Debye temperature, mean nearest-neighbour distance and Young's modulus in crystals of four elements

Here we collect the Debye temperature, mean nearest-neighbour distance and Young's modulus of 8 crystals of four elements. The values come from calculations with optPBE-vdW, run in VASP.

| crystal | structure | elastic Debye temperature (K) | mean nearest-neighbour distance (Å) | Young's modulus (GPa) |
|---|---|---|---|---|
| KLiTa2O6 | Fm-3m | 592.48 | 2.166 | 287.59 |
| ZnAlSbSe | R3m | 266.43 | 2.548 | 66.25 |
| ZnAlPSe | R3m | 367.78 | 2.399 | 93.45 |
| Sc2InCu3O6 | C2/m | 396.07 | 1.934 | 108.19 |
| Sn4TeSeS6 | R3m | 241.48 | 2.661 | 54.41 |
| Zn2AlAgTe4 | I-42m | 198.26 | 2.690 | 47.68 |
| ScIn2Cu3O6 | C2/m | 358.14 | 1.942 | 100.24 |
| SiBPN4 | R3 | 858.62 | 1.502 | 227.99 |

- The Debye temperature and the Young's modulus tend to rise together. A higher Debye temperature usually goes with a higher Young's modulus.
- ZnAlPSe and ScIn2Cu3O6 break the pattern. The Debye temperature is 367.78 K for ZnAlPSe and 358.14 K for ScIn2Cu3O6. The Young's modulus is 93.45 GPa for ZnAlPSe and 100.24 GPa for ScIn2Cu3O6, so that of ZnAlPSe is lower.
- Of all crystals here, KLiTa2O6 has the highest Young's modulus, with 287.59 GPa. At the other end is Zn2AlAgTe4, with 47.68 GPa.
- The mean Young's modulus is 69.13 GPa for the 3 crystals that contain aluminium. It is 155.68 GPa for the remaining ones.

These calculations do not show whether all of these crystals can be made. Some exist only on paper.